For 11 crystals of space group R3, the table gives band gaps. The values come from GLLB-SC calculations run in GPAW 26.7.0. Geometries come from a prior relaxation with LDA. The mean atomic mass is not a calculated result. It follows from the formula.

| crystal | mean atomic mass (u) | band gap (eV) |
|---|---|---|
| Fe3RuC4 | 39.58 | 0.5 |
| Cd6TeSe5 | 99.74 | 1.5 |
| Zn6TeSe5 | 76.23 | 2.3 |
| NaLiTaVO6 | 35.78 | 3.7 |
| Zn2GeSnO6 | 41.81 | 4.1 |
| Ga3InO6 | 42.00 | 4.5 |
| Hf3Si3N8 | 52.27 | 5.0 |
| Mg2TiGeO6 | 26.51 | 5.8 |
| ScAl5N6 | 21.99 | 6.4 |
| Sc3GaO6 | 30.06 | 7.7 |
| Mg2SiGeO6 | 24.53 | 8.0 |

On the whole, mean atomic mass runs against band gap: where the band gap is larger, the mean atomic mass tends to be lower. The trend does not hold for Hf3Si3N8 and Fe3RuC4. Although the band gap of Hf3Si3N8 is larger (5.0 eV versus 0.5 eV), its mean atomic mass is higher (52.27 u versus 39.58 u). The 6 crystals that contain oxygen have a mean band gap of 5.6 eV, the others one of 3.1 eV. The largest band gap in the table belongs to Mg2SiGeO6, at 8.0 eV, and the smallest to Fe3RuC4, at 0.5 eV.